This table holds the Young's modulus and mean nearest-neighbour distance for 18 crystals of four elements. None of it is measured: the numbers were computed with PET-OMAD-S, using UPET. The mean atomic mass column is taken from the formula, not from any of the runs.

```
crystal      structure  Young's modulus (GPa)  mean atomic mass (u)  mean nearest-neighbour distance (Å)
HfTi2C2N         P-3m1                 427.23                 52.04                               2.1680
Hf2TiCN2          P3m1                 410.06                 74.15                               2.1947
Sc2Al3GaN6          Cm                 369.07                 27.05                               2.0532
TaAl2PO8            P2                 290.83                 32.82                               1.7799
YScInN3           Cmmm                 268.47                 48.45                               2.2512
ZrTi3Ni4Sn4      P-43m                 175.87                 78.70                               2.5535
Zr2PdPtSi4          Pm                 160.83                 74.54                               2.5655
Hf2Si3GeN8          Pm                 157.44                 44.71                               1.7973
TiTaNbRu3         Pmm2                 151.21                104.16                               2.6635
V2GaBiO8           P-1                 106.96                 42.38                               1.8120
Al4GaInP6           Cm                 101.48                 39.86                               2.3739
Al6SbAs3P2          Cm                  92.07                 47.53                               2.4222
Al2GaInSb4          Pm                  67.44                 90.69                               2.6747
ZnCdHgS3          Imm2                  55.58                 79.09                               2.4318
LiGaInPt         F-43m                  52.31                 96.64                               2.7358
AlCd2AgSe4       I-42m                  45.89                 84.44                               2.4883
Mg2Cd4Se5S        P3m1                  37.39                 77.10                               2.5804
Li2Al3AgTe6       P31m                  32.69                 80.69                               2.7422
```

The Young's modulus ranges from 32.69 GPa for Li2Al3AgTe6 up to 427.23 GPa for HfTi2C2N. Crystals with a higher Young's modulus tend to have a smaller mean nearest-neighbour distance, though this is a tendency and not a strict rule. An exception to watch for is TiTaNbRu3. Its Young's modulus of 151.21 GPa is above the 55.58 GPa of ZnCdHgS3, and still its mean nearest-neighbour distance (2.6635 Å) is larger than that of ZnCdHgS3 (2.4318 Å). Hf2TiCN2 and Hf2Si3GeN8 likewise do not follow the tendency. Although Hf2TiCN2 has the higher Young's modulus of the two (410.06 GPa versus 157.44 GPa), Hf2TiCN2 has a larger mean nearest-neighbour distance, with 2.1947 Å versus 1.7973 Å for Hf2Si3GeN8. Split the table in two: the 5 crystals that contain nitrogen average 326.45 GPa in Young's modulus, and the rest average 105.43 GPa.